### Work function and mean nearest-neighbour distance across sheets that contain sulfur

Using PBEsol as implemented in GPAW, we obtain the work function and mean nearest-neighbour distance of 14 sheets that contain sulfur, shown in the table.

```
crystal        work function (eV)  mean nearest-neighbour distance (Å)
CrSbS4                       6.06                                 2.39
NbMoS4                       6.06                                 2.41
Ta3MoS8                      5.99                                 2.43
VSn2S6                       5.97                                 2.45
Hf2VS6                       5.88                                 2.44
Nb4Se5S3                     5.75                                 2.50
Ta4Se5S3                     5.60                                 2.51
HfTiSe2S2                    5.51                                 2.50
Zr2Hf2Te3SeS4                5.14                                 2.63
V3Se4S2                      5.13                                 2.38
Hf4Te3SeS4                   4.94                                 2.61
FeS                          4.87                                 2.16
ReSeS                        4.44                                 2.43
ReWMoS6                      4.03                                 2.39
```

We find no clear connection between the work function and the mean nearest-neighbour distance of these crystals.